Density of states near the Fermi level and Debye temperature for crystals that contain oxygen

The following density of states near the Fermi level and Debye temperature of 13 crystals that contain oxygen come from calculations I ran in VASP with r2SCAN.

```
crystal         structure  DOS within 0.2 eV of the Fermi level (states/eV per atom)  elastic Debye temperature (K)
BaSbPO2            P4/mmm                                                      0.449                          397.2
Sr2CuO3              Immm                                                      0.116                          452.6
CuO             rock salt                                                      0.720                          385.9
LaCuO3   cubic perovskite                                                      0.220                          537.3
Ca2CuO3              Immm                                                      0.115                          584.2
BaGeO3   cubic perovskite                                                      0.145                          596.1
RbBiO3   cubic perovskite                                                      0.367                          435.3
EuO             rock salt                                                      1.227                          353.3
SrMoO3   cubic perovskite                                                      0.359                          547.5
AlInO3   cubic perovskite                                                      0.164                          621.4
SrPd2O6             P-31m                                                      1.073                          352.5
AlGaO3   cubic perovskite                                                      0.352                          606.6
BaRuO3   cubic perovskite                                                      0.256                          506.8
```

- Of all entries, AlInO3 shows the highest Debye temperature (621.4 K) and SrPd2O6 the lowest (352.5 K).
- Crystals with a higher Debye temperature mostly have a lower density of states near the Fermi level.
- AlGaO3 goes against this. Its Debye temperature is higher than that of Sr2CuO3 (606.6 K against 452.6 K), yet its density of states near the Fermi level is higher (0.352 states/eV per atom against 0.116 states/eV per atom).